## Table of work function and density of states near the Fermi level for films that contain silicon

The table covers 8 films that contain silicon. Their work function and density of states near the Fermi level were obtained from calculations with LDA in GPAW with local orbitals. Before these calculations, all structures were relaxed with PBEsol.

```json
[
  {"crystal": "Sr2Ca3Si5(100)", "crystal structure": "–", "film": "11 Å, Sr at the surface", "work function (eV)": 3.34, "DOS within 0.2 eV of the Fermi level (states/eV per atom)": 0.521},
  {"crystal": "ZrTiSi2(100)", "crystal structure": "–", "film": "7 Å, Zr at the surface", "work function (eV)": 3.79, "DOS within 0.2 eV of the Fermi level (states/eV per atom)": 0.521},
  {"crystal": "TiSi(010)", "crystal structure": "–", "film": "8 Å, Ti at the surface", "work function (eV)": 3.82, "DOS within 0.2 eV of the Fermi level (states/eV per atom)": 0.847},
  {"crystal": "TiNbSi2(010)", "crystal structure": "–", "film": "8 Å, Nb at the surface", "work function (eV)": 4.12, "DOS within 0.2 eV of the Fermi level (states/eV per atom)": 0.806},
  {"crystal": "TiTaSi2(010)", "crystal structure": "–", "film": "8 Å, Ta at the surface", "work function (eV)": 4.22, "DOS within 0.2 eV of the Fermi level (states/eV per atom)": 0.706},
  {"crystal": "NbSi2(0001)", "crystal structure": "–", "film": "9 Å, Nb at the surface", "work function (eV)": 4.25, "DOS within 0.2 eV of the Fermi level (states/eV per atom)": 0.767},
  {"crystal": "NbMoSi4(0001)", "crystal structure": "–", "film": "9 Å, Mo at the surface", "work function (eV)": 4.64, "DOS within 0.2 eV of the Fermi level (states/eV per atom)": 0.627},
  {"crystal": "PtSi(100)", "crystal structure": "Pnma", "film": "8.4 Å", "work function (eV)": 5.22, "DOS within 0.2 eV of the Fermi level (states/eV per atom)": 0.356}
]
```

Of all entries, the density of states near the Fermi level is highest for TiSi(010), at 0.847 states/eV per atom, and lowest for PtSi(100), at 0.356 states/eV per atom. Sorting by work function leaves the density of states near the Fermi level without a recognizable pattern. Of the entries, 4 contain titanium. Their mean density of states near the Fermi level is 0.720 states/eV per atom, compared with 0.568 states/eV per atom for the remainder. The work function of ZrTiSi2(100) (3.79 eV) is close to that of TiSi(010) (3.82 eV). Their densities of states near the Fermi level, 0.521 states/eV per atom and 0.847 states/eV per atom, are not.